Volume per atom and density of states near the Fermi level of crystals of three elements from calculation

The volume per atom and density of states near the Fermi level in this table belong to 9 crystals of three elements and result from calculations with PBE in CP2K. The column with the mean atomic mass follows from the formula and does not depend on the calculations.

```
crystal    structure  volume per atom (Å³)  DOS within 0.2 eV of the Fermi level (states/eV per atom)  mean atomic mass (u)
TiVC2           R-3m                 9.559                                                       0.42                    31
Ta2NbN3        P-62m                11.398                                                       0.13                    83
ZrTaC2          Pmmm                12.860                                                       0.42                    74
Al2CuRh2        P3m1                15.328                                                       0.39                    65
LaRh3B         Pm-3m                15.903                                                       0.76                    92
TiWGe4        P4/mmm                15.913                                                       0.37                    87
Ti2NbPt      Heusler                16.138                                                       1.02                    96
BaPd2As2      P4/mmm                22.838                                                       0.46                   100
Si2Ge3Pb5         Cm                32.564                                                       0.16                   131
```

The volume per atom ranges from 9.559 Å³ for TiVC2 up to 32.564 Å³ for Si2Ge3Pb5. As the volume per atom rises, the mean atomic mass tends to rise too. Al2CuRh2 and Ta2NbN3 go against the tendency. The volume per atom of Al2CuRh2 is larger (15.328 Å³, compared with 11.398 Å³), and still its mean atomic mass is lower: 65 u compared with 83 u.